# Computed lattice parameter c, lattice parameter b and band gap of crystals of space group Pna2_1 that contain nitrogen

Listed are 8 crystals of space group Pna2_1 that contain nitrogen with their lattice parameter c, lattice parameter b and band gap, all calculated with PBE as implemented in VASP 6.6.1.

<table>
<tr><th>crystal</th><th>c (Å)</th><th>b (Å)</th><th>band gap (eV)</th></tr>
<tr><td>BeSiN2</td><td>4.7013</td><td>5.7750</td><td>5.144</td></tr>
<tr><td>MgSiN2</td><td>5.0272</td><td>6.4946</td><td>3.993</td></tr>
<tr><td>ScGaN2</td><td>5.2331</td><td>6.8374</td><td>3.179</td></tr>
<tr><td>ScAlN2</td><td>5.0367</td><td>6.7896</td><td>3.012</td></tr>
<tr><td>ScInN2</td><td>5.5768</td><td>7.1117</td><td>1.957</td></tr>
<tr><td>InAlN2</td><td>5.4116</td><td>6.6981</td><td>1.516</td></tr>
<tr><td>ScBN2</td><td>4.6378</td><td>6.4258</td><td>1.795</td></tr>
<tr><td>GaInN2</td><td>5.5094</td><td>6.8104</td><td>0.510</td></tr>
</table>

Crystals with a larger lattice parameter b mostly have a larger lattice parameter c as well, though not without exception. The tendency does not hold for ScGaN2 and InAlN2. With a larger lattice parameter b (6.8374 Å against 6.6981 Å), ScGaN2 still has a smaller lattice parameter c (5.2331 Å against 5.4116 Å). The mean lattice parameter b is 6.8734 Å for the 3 crystals that contain indium and 6.4645 Å for all others.